For 6 crystals that contain oxygen, the bulk modulus, effective electron mass and elastic constant C13 given below were computed with the unnamed code at the r2SCAN level.

\begin{tabular}{lrrr}
\hline
crystal & bulk modulus (GPa) & electron mass (mₑ) & C13 (GPa) \\
\hline
ScGaO3 (R32) & 208.9 & 0.50 & 134 \\
ScZnAlO4 (R3m) & 191.9 & 0.43 & 134 \\
YGaO3 (R32) & 179.6 & 0.39 & 125 \\
MgHfO3 (P4/mbm) & 178.2 & 0.35 & 88 \\
MgGaInO4 (R3m) & 168.8 & 0.27 & 118 \\
Ba3ZrSn2O9 (P-3m1) & 160.6 & 0.35 & 95 \\
\hline
\end{tabular}

A larger effective electron mass is, for the most part, accompanied by a higher bulk modulus. A counterexample is given by Ba3ZrSn2O9 and MgGaInO4. With an effective electron mass of 0.35 mₑ, Ba3ZrSn2O9 exceeds MgGaInO4 (0.27 mₑ) in this respect, but its bulk modulus, 160.6 GPa, is lower than the 168.8 GPa found for MgGaInO4. Of all entries, ScGaO3 shows the largest effective electron mass, 0.50 mₑ, whereas the effective electron mass of MgGaInO4, 0.27 mₑ, is the smallest.